Below are 9 point defects in crystals that contain aluminium. The defect formation energy and maximum gap near the Fermi level in the table come from PBE+D3(BJ) calculations run in the unnamed plane-wave code.

```
crystal,crystal structure,defect,defect formation energy (eV),max. gap near the Fermi level (eV)
AlB2PN2,Cm,"P vacancy, cell of 35 atoms",3.08,0.7
Al2SeS,P-6m2,"S interstitial, cell of 73 atoms",-1.21,1.3
AlInSe2,Cm,"Al-on-In antisite (site 1 of 3), cell of 36 atoms",-0.39,1.2
AlCl3,C2/m,"Cl vacancy (site 2 of 2), +2.4% biaxial strain in the (001) plane, cell of 31 atoms",4.23,3.0
Al2GaInN4,P-42m,"In vacancy, cell of 31 atoms",5.88,1.1
Al4Se3S,P3m1,"Se-on-S antisite, cell of 32 atoms",0.47,1.1
Al6Se5S,Cm,"Se interstitial, cell of 37 atoms",-0.42,1.3
Al2TeSe,R3m,"Se-on-Te antisite, cell of 52 atoms",-0.87,1.0
Al8Se7S,Cm,"Se vacancy (site 3 of 7), cell of 31 atoms",3.33,0.7
```

For this set, knowing the defect formation energy tells you little about the maximum gap near the Fermi level. The mean defect formation energy is 0.15 eV among the 6 crystals that contain selenium and 4.40 eV among the others. The In vacancy in Al2GaInN4 has the highest defect formation energy in the table at 5.88 eV, and the S interstitial in Al2SeS the lowest defect formation energy at -1.21 eV. Defects are taken as neutral, and atoms removed or added are exchanged with the pure elements.